## Net spin moment per atom and lattice parameter a of crystals of space group I-43m that contain arsenic

This table summarises the net spin moment per atom and lattice parameter a of 8 crystals of space group I-43m that contain arsenic. The values are not measured but were calculated with PBE+U in VASP. Of the quantities listed, only the mean atomic mass is independent of the calculations, since it is fixed by the formula.

| crystal | mean atomic mass (u) | net moment per atom (μB) | a (Å) |
|---|---|---|---|
| Gd6Ir6As17 | 116 | 0.0 | 10.68 |
| Gd3Ir4As4 | 140 | 2.0 | 7.70 |
| Gd6Co6AsP16 | 64 | 1.5 | 10.01 |
| Ni3As4O6F6 | 36 | 0.1 | 8.04 |
| Li6Eu6As17 | 77 | 1.4 | 11.12 |
| Co3As4O6F6 | 36 | 0.2 | 8.13 |
| Mn3As4O6F6 | 35 | 0.3 | 8.43 |
| Eu6Ag6As17 | 98 | 1.5 | 11.27 |

Within this set, the largest lattice parameter a belongs to Eu6Ag6As17 (11.27 Å), while the smallest lattice parameter a is found for Gd3Ir4As4 (7.70 Å). No clear relation between the mean atomic mass and the lattice parameter a is evident in this table. The 3 crystals that contain oxygen have a mean lattice parameter a of 8.20 Å, compared with 10.16 Å for the remainder.